For 8 crystals that contain copper, mean nearest-neighbour distance and formation energy were calculated with PBE using VASP. The results are given below. The mean atomic mass follows from the chemical formula and is therefore not an output of the calculations.

```
crystal,mean atomic mass (u),mean nearest-neighbour distance (Å),formation energy (eV/atom)
CdCu2SnTe4 (I-42m),108.58,2.67,-0.2216
Zn2CuAu (Heusler),97.82,2.68,-0.1453
NiCuPdSn (F-43m),86.84,2.68,-0.2255
Al3Cu3Pt2 (P-6m2),82.72,2.50,-0.4659
MgCuSbBr (P4/mmm),72.38,2.68,-0.2041
CeYZn2Cu2P4 (Pm),61.08,2.49,-0.7677
InCuO2 (Pna2_1),52.59,1.90,-0.9249
BaInCuH6 (F-43m),35.75,1.95,-0.0105
```

The data show a tendency for a higher mean atomic mass to go with a larger mean nearest-neighbour distance. The tendency does not hold for CdCu2SnTe4 compared with NiCuPdSn. Although the mean atomic mass of CdCu2SnTe4 is higher (108.58 u against 86.84 u), its mean nearest-neighbour distance, 2.67 Å, is smaller than the 2.68 Å of NiCuPdSn.